**Band gap and refractive index of crystals that contain calcium**

Below are band gap and refractive index for 7 crystals that contain calcium. The values come from r2SCAN calculations run in the unnamed code. Structures come from an earlier relaxation with PBEsol. Mean atomic masses come from the formulas, not from the calculations.

| crystal | band gap (eV) | mean atomic mass (u) | long-wavelength refractive index |
|---|---|---|---|
| CaF2 (rutile) | 7.65 | 26.0 | 1.4 |
| CaF2 (Pmc2_1) | 7.11 | 26.0 | 1.5 |
| CaF2 (fluorite) | 8.09 | 26.0 | 1.5 |
| CaF2 (P4/mmm) | 5.81 | 26.0 | 1.5 |
| CaF2 (Pnma) | 8.80 | 26.0 | 1.5 |
| Ca2ClF3 (R3m) | 6.71 | 28.8 | 1.5 |
| Ca2VN3 (C2/c) | 2.01 | 28.9 | 2.5 |

8.80 eV for CaF2 (Pnma) is the largest band gap listed. The smallest is 2.01 eV, for Ca2VN3. As a rule, where the mean atomic mass is higher, the band gap is smaller. The tendency does not always hold. For Ca2ClF3, the mean atomic mass is higher than for CaF2 (P4/mmm) (28.8 u against 26.0 u), and still its band gap is larger (6.71 eV against 5.81 eV).